## Table of minimum direct gaps for crystals of space group P3m1

Calculations with PBE0 in PySCF give the minimum direct gaps of 11 crystals of space group P3m1. The table collects the results. Each structure had first been relaxed with a different method, PBEsol. The mean atomic mass depends only on the formula. It is therefore not an outcome of the calculations.

<table>
<tr><th>crystal</th><th>mean atomic mass (u)</th><th>minimum direct gap (eV)</th></tr>
<tr><td>AlB2PN2</td><td>18</td><td>3.039</td></tr>
<tr><td>ScAl3N4</td><td>23</td><td>5.103</td></tr>
<tr><td>LiAlS2</td><td>25</td><td>3.256</td></tr>
<tr><td>Al3AsP2</td><td>36</td><td>3.948</td></tr>
<tr><td>Ga3AsP2</td><td>58</td><td>2.777</td></tr>
<tr><td>Al3SbAs2</td><td>59</td><td>2.104</td></tr>
<tr><td>ScBiO3</td><td>60</td><td>3.013</td></tr>
<tr><td>GaAlAs2</td><td>62</td><td>2.188</td></tr>
<tr><td>Al2InAs3</td><td>66</td><td>2.313</td></tr>
<tr><td>In2CS</td><td>68</td><td>1.103</td></tr>
<tr><td>In3AsP2</td><td>80</td><td>1.553</td></tr>
</table>

The minimum direct gap reaches its maximum for ScAl3N4 and its minimum for In2CS. The two values are 5.103 eV and 1.103 eV. Crystals with a higher mean atomic mass tend to have a smaller minimum direct gap. The rule is not strict. Al3AsP2 is an exception. Its mean atomic mass is higher than that of AlB2PN2 (36 u against 18 u). Yet its minimum direct gap, 3.948 eV, is larger than that of AlB2PN2, 3.039 eV. Going down the group in the series Al3AsP2 3.948 eV, Ga3AsP2 2.777 eV, In3AsP2 1.553 eV, the minimum direct gap falls steadily. The 3 crystals that contain indium have a mean minimum direct gap of 1.656 eV. For the others, the mean is 3.179 eV.